**A table of mean nearest-neighbour distance and surface energy for films that contain ruthenium**

For each of 9 films that contain ruthenium, we calculated the mean nearest-neighbour distance and surface energy with MACE-MPA-0, using MACE 0.3.16, and the results are collected in the table below.

| crystal | crystal structure | film | mean nearest-neighbour distance (Å) | surface energy (J/m²) |
|---|---|---|---|---|
| PtRu3(100) | Imm2 | 5.4 Å | 2.580 | 2.7 |
| RuWN(100) | P4/nmm | 4.2 Å | 2.024 | 2.6 |
| CoRu(110) | P4/mmm | 7.2 Å | 2.471 | 2.4 |
| CoNiRu(11-20) | P3m1 | 3.9 Å | 2.401 | 2.4 |
| MnRuP2(010) | Pmc2_1 | 18.3 Å | 2.275 | 2.4 |
| NiCuRu(010) | Imm2 | 5.4 Å | 2.522 | 2.0 |
| YRu2P2(100) | I4/mmm | 10.0 Å | 2.452 | 1.7 |
| RuSe2(100) | Pnnm | 7.4 Å | 2.393 | 1.4 |
| RuAsP(100) | Pmn2_1 | 4.4 Å | 2.316 | 1.4 |

A similar mean nearest-neighbour distance does not guarantee a similar surface energy. CoNiRu(11-20) has 2.401 Å and RuSe2(100) has 2.393 Å, yet their surface energy values are 2.4 J/m² and 1.4 J/m². In this table the mean nearest-neighbour distance and the surface energy show no clear relation to each other.